We look at the mean nearest-neighbour distance and maximum atomic spin moment of 21 crystals that contain iron. The numbers are calculated, not measured. The method is PBE, and the program is VASP.

```
crystal	structure	mean nearest-neighbour distance (Å)	max. spin moment of an atom (μB)
Fe2CoO4	F-43m	1.9384	3.551
FeRuO3	R3m	1.9018	3.318
Fe7Si4	P-6m2	2.3165	2.216
Fe2Co3Ni	Cm	2.4033	2.633
Fe2CoNi8Pd	P4/mmm	2.4920	2.880
TiNbFe4	F-43m	2.5276	1.606
HfTaFe4	P6_3mc	2.5578	1.615
KCr2FeO8	C2/m	1.7816	3.882
Fe2Co3Ni2Pt	R3m	2.4992	2.712
Fe3Se2S	P-3m1	2.4189	2.945
InFeBi2O6	R3	2.1070	3.934
ZnFe3C	Pm-3m	2.0428	1.453
CrFeCoO4	Imma	1.9565	2.786
Sr3FeTeO7	I4mm	2.1359	3.653
ZnFe2Ge	P4/mmm	2.4798	0.804
Li2FeCo3O8	R3m	1.8738	3.602
Fe13Co3	P4/mmm	2.4604	2.530
Sc2FeRuO6	R3	2.0223	3.646
Fe5Mo3	Im-3m	2.5678	2.407
MgFe2O4	Cmcm	2.0010	3.701
NaFe4Sb12	Im-3	2.6109	0.830
```

The mean nearest-neighbour distance and the maximum atomic spin moment tend to move in opposite directions. A larger mean nearest-neighbour distance mostly comes with a smaller maximum atomic spin moment. Compare Fe2CoNi8Pd with ZnFe3C. The mean nearest-neighbour distance of Fe2CoNi8Pd is larger, 2.4920 Å against 2.0428 Å. But the maximum atomic spin moment of Fe2CoNi8Pd is larger, 2.880 μB against 1.453 μB. We see the same break with InFeBi2O6 and FeRuO3. For InFeBi2O6, the mean nearest-neighbour distance is 2.1070 Å. For FeRuO3, it is 1.9018 Å. So InFeBi2O6 has the larger mean nearest-neighbour distance of the two. Still, its maximum atomic spin moment is larger: 3.934 μB for InFeBi2O6 and 3.318 μB for FeRuO3. Compare ZnFe2Ge with Fe13Co3. The mean nearest-neighbour distance is almost equal, 2.4798 Å against 2.4604 Å. The maximum atomic spin moment, however, is 0.804 μB against 2.530 μB. The maximum atomic spin moment is largest for InFeBi2O6 (3.934 μB). It is smallest for ZnFe2Ge (0.804 μB).